For this part of the report we calculated the density and volume per atom of 17 crystals of two elements using r2SCAN in the unnamed plane-wave code, and the results are collected in the table. Only the mean atomic mass is not a calculated result here. It follows from the formula alone.

| crystal | structure | density (g/cm³) | mean atomic mass (u) | volume per atom (Å³) |
|---|---|---|---|---|
| KBr | zinc blende | 1.97 | 59.5 | 50.17 |
| Mg2Si | Fm-3m | 2.00 | 25.6 | 21.23 |
| TiSi | zinc blende | 2.60 | 38.0 | 24.28 |
| MgO | wurtzite | 2.84 | 20.2 | 11.80 |
| Sr2Y | cubic Laves | 3.15 | 88.0 | 46.48 |
| BC5 | P3m1 | 3.29 | 11.8 | 5.96 |
| MgTe | zinc blende | 3.74 | 76.0 | 33.76 |
| BaTe | P6_3/mmc | 4.07 | 132.5 | 54.04 |
| Ti4H3 | P-42m | 4.16 | 27.8 | 11.10 |
| NiSi | rock salt | 5.54 | 43.4 | 13.02 |
| YbC | zinc blende | 7.84 | 92.5 | 19.60 |
| MoTe2 | Fm-3m | 7.97 | 117.0 | 24.39 |
| TaSb | zinc blende | 8.24 | 151.4 | 30.49 |
| PbO | wurtzite | 8.64 | 111.6 | 21.45 |
| OsTe | zinc blende | 10.49 | 158.9 | 25.15 |
| AgRh | WC type | 11.37 | 105.4 | 15.40 |
| WC | rock salt | 15.63 | 97.9 | 10.40 |

Most of the time, the crystals whose mean atomic mass is higher are also the ones whose density is higher. One case that goes against this is KBr compared with BC5. With a mean atomic mass of 59.5 u against 11.8 u, KBr has the higher mean atomic mass, but its density of 1.97 g/cm³ is lower than the 3.29 g/cm³ of BC5. Although KBr has the heavier atoms, they are spread over more volume, 50.17 Å³ versus 5.96 Å³ for BC5. That is why KBr is the less dense of the two.